Effective electron mass, effective hole mass and minimum direct gap of crystals that contain sulfur: calculated values

Listed below are 8 crystals that contain sulfur with their effective electron mass, effective hole mass and minimum direct gap. These are calculated values, obtained with PBE+D3(BJ) in PySCF. The mean atomic mass is simply derived from the formula and is not a calculated result.

```
crystal     structure  electron mass (mₑ)  hole mass (mₑ)  minimum direct gap (eV)  mean atomic mass (u)
GeS2         P4_2/nmc                0.21            1.20                    1.218                 45.58
Sn4Se5S3           Pm                0.29            0.70                    0.782                 80.49
Sn4Se3S5         P3m1                0.61            0.68                    1.008                 72.67
SnS2        CdI2 type                0.37            0.62                    1.563                 60.94
Bi3SbS6          R-3m                0.19            0.31                    0.370                 94.11
BiSb3S6           R3m                0.20            0.29                    0.305                 76.66
Ga4In4Se7S       P3m1                0.09            0.16                    0.440                 82.69
In6Se5S            Cm                0.07            0.12                    0.332                 92.99
```

At 1.20 mₑ, the effective hole mass of GeS2 is the largest in the table. That of In6Se5S, at 0.12 mₑ, is the smallest. The effective electron mass and the effective hole mass tend to rise together: crystals with a larger effective electron mass mostly show a larger effective hole mass. This does not hold for Sn4Se3S5 and GeS2. The effective electron mass of Sn4Se3S5 is larger, at 0.61 mₑ against 0.21 mₑ, but its effective hole mass is smaller, at 0.68 mₑ against 1.20 mₑ.